The table lists the density of states near the Fermi level and maximum shift of a host atom of 12 point defects in crystals that contain niobium. The values were calculated with PBE in VASP 6.6.1.

| crystal | crystal structure | defect | DOS within 0.4 eV of the Fermi level (states/eV per atom) | max. shift of a host atom (Å) |
|---|---|---|---|---|
| TaNbCN | R3m | Ta-on-Nb antisite, cell of 28 atoms | 0.3 | 0.025 |
| NbWB4 | P-6m2 | Nb vacancy, cell of 47 atoms | 0.2 | 0.052 |
| Nb2AsP | Cm | As vacancy (site 2 of 3), cell of 35 atoms | 0.4 | 0.057 |
| TiTa2NbAl12 | Pmmm | Al vacancy (site 1 of 6), cell of 31 atoms | 0.4 | 0.070 |
| ScNbH2 | Pmmm | Nb-on-Sc antisite, cell of 32 atoms | 0.5 | 0.076 |
| TaNb2C3 | Immm | C vacancy (site 1 of 2), cell of 29 atoms | 0.4 | 0.107 |
| Sr3Ti2NbO9 | P4/mmm | O vacancy (site 3 of 4), cell of 29 atoms | 0.3 | 0.107 |
| TaNbN2 | Pmm2 | Ta vacancy, cell of 31 atoms | 0.2 | 0.148 |
| Nb2InC | P6_3/mmc | N interstitial, cell of 33 atoms | 0.5 | 0.203 |
| NbCo2 | cubic Laves | Nb vacancy, cell of 23 atoms | 1.5 | 0.309 |
| NbWMoSi6 | Fmm2 | O interstitial, cell of 28 atoms | 0.3 | 0.381 |
| BaSrNb2O6 | Fm-3m | Sr interstitial, cell of 31 atoms | 0.3 | 1.251 |

Knowing the maximum shift of a host atom of a crystal in this table says little about its density of states near the Fermi level.